For 7 crystals of space group Pm-3m that contain nitrogen, the table gives elastic constant C44 and lattice parameter a as calculated with GFN1-xTB in tblite.

```
crystal  C44 (GPa)   a (Å)
TiIn3N4      86.37  4.5809
TiGa3N4      73.26  4.3030
ScGa3N4      78.81  4.2762
Ti4C3N      135.29  4.2602
Ti4CN3      116.60  4.2169
V4C3N        97.05  4.1058
V4CN3        78.26  4.0705
```

The lattice parameter a is largest for TiIn3N4 and smallest for V4CN3, at 4.5809 Å and 4.0705 Å. No clear link between lattice parameter a and elastic constant C44 appears in these data.